We calculated the band gaps of 13 crystals of space group R-3. The method was PBE. The calculations ran in CP2K. Before these calculations, all structures were relaxed with PBEsol. The column with the mean atomic mass needs no calculation. The formula determines it.

```json
[
  {"crystal": "Al6Cu", "mean atomic mass (u)": 32.2, "band gap (eV)": 0.000},
  {"crystal": "Li8VO6", "mean atomic mass (u)": 13.5, "band gap (eV)": 0.000},
  {"crystal": "Li2TaNbSe6", "mean atomic mass (u)": 76.2, "band gap (eV)": 0.000},
  {"crystal": "MgMn4S6", "mean atomic mass (u)": 39.7, "band gap (eV)": 0.000},
  {"crystal": "MgCo4S6", "mean atomic mass (u)": 41.1, "band gap (eV)": 0.000},
  {"crystal": "AgAsS2", "mean atomic mass (u)": 61.7, "band gap (eV)": 0.989},
  {"crystal": "Mg6WSeO12", "mean atomic mass (u)": 30.0, "band gap (eV)": 2.788},
  {"crystal": "Mg6WSO12", "mean atomic mass (u)": 27.7, "band gap (eV)": 3.053},
  {"crystal": "Mg6WTeO12", "mean atomic mass (u)": 32.5, "band gap (eV)": 3.326},
  {"crystal": "La2MgTiO6", "mean atomic mass (u)": 44.6, "band gap (eV)": 3.358},
  {"crystal": "HfCdB2O6", "mean atomic mass (u)": 40.9, "band gap (eV)": 4.023},
  {"crystal": "Lu2ScAlO6", "mean atomic mass (u)": 51.8, "band gap (eV)": 4.301},
  {"crystal": "MgSiO3", "mean atomic mass (u)": 20.1, "band gap (eV)": 6.101}
]
```

Sort the crystals by band gap. The mean atomic mass then follows no clear trend.